**Calculated elastic constant C44 and shear modulus of crystals of four elements**

The values in the table below are the elastic constant C44 and shear modulus of 12 crystals of four elements, calculated with CHGNet 0.3.0 using the chgnet package.

| crystal | C44 (GPa) | shear modulus (GPa) |
|---|---|---|
| Cs2AuPtF6 (Fm-3m) | 5.0 | 2 |
| BaZrFe2O6 (R3) | 19.2 | 34 |
| ScFeBi2O6 (R3) | 38.5 | 38 |
| Hf2FeNiO6 (R3) | 42.5 | 46 |
| BaHfSO2 (P4/mmm) | 26.2 | 47 |
| Hf2TiNbO8 (P-42m) | 35.6 | 49 |
| Ba2VNiO6 (P4/mmm) | 57.0 | 51 |
| Sr3HfNb2O9 (P4/mmm) | 34.1 | 53 |
| Ba2TaFeO6 (P4/mmm) | 62.6 | 66 |
| Sr2VAlO6 (Fm-3m) | 89.7 | 75 |
| Li2TaNbO6 (R-3) | 91.2 | 77 |
| La3Al2FeO9 (P4/mmm) | 89.9 | 87 |

The elastic constant C44 follows the shear modulus fairly well, in the sense that crystals whose shear modulus is higher mostly have a higher elastic constant C44 too. An example that does not follow the pattern is Sr3HfNb2O9, whose shear modulus of 53 GPa exceeds the 46 GPa of Hf2FeNiO6, while the elastic constant C44 of Sr3HfNb2O9 (34.1 GPa) is lower than that of Hf2FeNiO6 (42.5 GPa). No crystal in the table has an elastic constant C44 above that of Li2TaNbO6, which is 91.2 GPa, or below that of Cs2AuPtF6, which is 5.0 GPa.